This table records the calculated maximum gap near the Fermi level, maximum shift of a host atom and outward shift of the neighbours for 10 tin vacancies. All calculations were done with PBEsol in the unnamed plane-wave code.

| crystal | crystal structure | defect | max. gap near the Fermi level (eV) | max. shift of a host atom (Å) | mean outward shift of neighbours (Å) |
|---|---|---|---|---|---|
| Zr2AuIrSn2 | R3m | Sn vacancy (10-fold site), cell of 23 atoms | 0.46 | 0.074 | -0.004 |
| GeSnSeS | R3m | Sn vacancy, cell of 27 atoms | 0.21 | 0.180 | 0.080 |
| GeSn4Te5 | R-3m | Sn vacancy (site 2 of 2), cell of 29 atoms | 0.21 | 0.185 | -0.017 |
| GeSnO4 | P2/c | Sn vacancy, cell of 23 atoms | 1.33 | 0.217 | 0.059 |
| SnO2 | Pbcn | Sn vacancy, cell of 47 atoms | 0.93 | 0.242 | 0.042 |
| Sn3PbO4 | – | Sn vacancy (site 1 of 2), sheet, cell of 31 atoms | 2.10 | 0.365 | 0.344 |
| Ge3Sn3Te5S | P1 | Sn vacancy (next to 6 Te), cell of 23 atoms | 0.40 | 0.408 | -0.087 |
| HfSn3O8 | C222 | Sn vacancy (site 2 of 2), cell of 35 atoms | 2.16 | 0.435 | 0.172 |
| Na4SnO4 | P-1 | Sn vacancy, cell of 35 atoms | 1.25 | 0.439 | 0.237 |
| Sn3Se3S | – | Sn vacancy (next to 1 S and 3 Se), sheet, cell of 27 atoms | 0.27 | 1.356 | -0.289 |

The largest outward shift of the neighbours in the table was found for the Sn vacancy in Sn3PbO4 (0.344 Å), the smallest outward shift of the neighbours for the Sn vacancy in Sn3Se3S (-0.289 Å). The maximum gap near the Fermi level and the outward shift of the neighbours mostly rose together: crystals with a larger maximum gap near the Fermi level generally showed a larger outward shift of the neighbours.

The tendency did not hold for the Sn vacancy in Zr2AuIrSn2 and the Sn vacancy in GeSnSeS. Although the maximum gap near the Fermi level of the Sn vacancy in Zr2AuIrSn2 was larger (0.46 eV, compared with 0.21 eV), its outward shift of the neighbours came out smaller (-0.004 Å, compared with 0.080 Å). Among the crystals in the table, 5 contain oxygen. Their mean outward shift of the neighbours came to 0.171 Å, while the remaining crystals averaged -0.063 Å.